**Net spin moment per atom and density of states near the Fermi level for a set of films with (100) faces**

I ran PBEsol calculations in FLEUR MaX-R8.1 for 7 films with (100) faces, and the table below gives the net spin moment per atom and density of states near the Fermi level that came out of them. The crystal structures themselves had been relaxed beforehand with PBE.

| crystal | crystal structure | film | net moment per atom (μB) | DOS within 0.2 eV of the Fermi level (states/eV per atom) |
|---|---|---|---|---|
| Fe2Ni3(100) | – | 7 Å, Ni at the surface | 1.497 | 1.1 |
| Fe2Ni2Pt(100) | – | 7 Å, Pt at the surface | 1.493 | 1.1 |
| Co3Ni2PtIr2(100) | – | 10 Å, Pt at the surface | 0.978 | 1.4 |
| AlCo2Ni(100) | I4/mmm | 7.1 Å | 0.780 | 1.4 |
| Ni2Pt(100) | Immm | 5.3 Å | 0.665 | 2.0 |
| Ni3Pt2(100) | – | 8 Å, Pt at the surface | 0.615 | 1.7 |
| Ni3AuPt(100) | – | 8 Å, Au at the surface | 0.508 | 1.6 |

The largest net spin moment per atom belongs to Fe2Ni3(100) and the smallest net spin moment per atom belongs to Ni3AuPt(100), with values of 1.497 μB and 0.508 μB. The net spin moment per atom tends to move opposite to the density of states near the Fermi level, in the sense that crystals whose density of states near the Fermi level is higher mostly have a smaller net spin moment per atom. Not every pair fits, though. Ni2Pt(100) has a density of states near the Fermi level of 2.0 states/eV per atom and Ni3AuPt(100) one of 1.6 states/eV per atom, so Ni2Pt(100) is the one with the higher density of states near the Fermi level, and still its net spin moment per atom of 0.665 μB is larger than the 0.508 μB of Ni3AuPt(100).